**Table of formation energy and band gap for crystals of space group Cmcm**

For 8 crystals of space group Cmcm, the formation energy and band gap were calculated with PBE, using Quantum ESPRESSO 7.5. The table collects the results. The mean atomic mass is not a calculated result. It follows directly from the formula.

```
crystal  formation energy (eV/atom)  band gap (eV)  mean atomic mass (u)
HgIrO3                       -0.442            0.0                 88.16
TaNbS5                       -0.534            0.0                 62.02
SrLa2O4                      -3.151            2.8                 61.35
Y2HfO5                       -3.540            4.3                 54.54
TaAsO4                       -2.016            1.8                 53.31
SrCoSO                       -1.446            0.0                 48.65
NbAsO4                       -1.913            1.4                 38.64
VAsO4                        -1.546            0.0                 31.64
```

In the series VAsO4 0.0 eV, NbAsO4 1.4 eV, TaAsO4 1.8 eV, only one element changes, moving down its group, and each step raises the band gap. There is a tendency for the formation energy to be lower in crystals whose band gap is larger.